Calculations with PBE+D3 in CP2K 2026.2 gave the maximum atomic spin moment and maximum gap near the Fermi level of 8 point defects in crystals that contain germanium. These values are collected in the table. The geometries were not relaxed in these runs. They had been relaxed with r2SCAN before.

| crystal | crystal structure | defect | max. spin moment of an atom (μB) | max. gap near the Fermi level (eV) |
|---|---|---|---|---|
| Si5GeN8 | Pm | C-doped, cell of 28 atoms | 0.8 | 2.8 |
| ZnCdSiGeO6 | R3 | Ga-doped, cell of 40 atoms | 0.1 | 2.3 |
| SiGe3O8 | C2 | Ge vacancy (site 2 of 2), cell of 23 atoms | 0.9 | 1.7 |
| Si3Ge2SnN8 | C2 | In-doped, cell of 28 atoms | 0.5 | 1.7 |
| SiGe2SnO8 | P2 | Ge vacancy (site 2 of 2), cell of 23 atoms | 0.7 | 1.5 |
| GeSn3O8 | Immm | N-doped, cell of 24 atoms | 0.9 | 1.0 |
| SiGe5N8 | I-4 | 6.25% O | 0.7 | 0.9 |
| Si2GeN4 | Imma | C-doped, cell of 28 atoms | 0.5 | 0.9 |

No clear trend links the maximum atomic spin moment to the maximum gap near the Fermi level in these crystals.